### Table of formation energy and effective hole mass for crystals of space group Cmmm

This table holds calculated formation energy and effective hole mass for 13 crystals of space group Cmmm. The calculations used r2SCAN and were run in VASP 6.6.1. Mean atomic masses are taken from the formulas and are not calculated results.

```
crystal,formation energy (eV/atom),mean atomic mass (u),hole mass (mₑ)
MgZn4CdO6,-1.69,41.19,0.69
YSc2AlN4,-1.84,32.73,0.39
GeSnO4,-1.86,42.56,1.37
LaTaO4,-3.30,63.98,1.31
Sr3ZrTi2O9,-3.52,39.59,1.36
Zr3HfO8,-3.77,48.35,1.94
Y3NbO7,-3.66,42.87,1.53
SrCaTi2O6,-3.47,31.94,1.14
HfSi2SnO8,-2.74,40.11,1.52
Pb2OF2,-1.89,93.68,0.80
Mg5ZnO6,-2.80,23.57,0.84
Sc2AlInN4,-1.35,35.97,0.35
ZrHfO4,-3.81,55.62,1.94
```

The formation energy is highest for Sc2AlInN4 (-1.35 eV/atom) and lowest for ZrHfO4 (-3.81 eV/atom). The effective hole mass and the formation energy tend to move in opposite directions in this set. The tendency does not hold for GeSnO4 and SrCaTi2O6. With 1.37 mₑ against 1.14 mₑ, GeSnO4 has the larger effective hole mass, but its formation energy, -1.86 eV/atom, is higher than that of SrCaTi2O6, -3.47 eV/atom.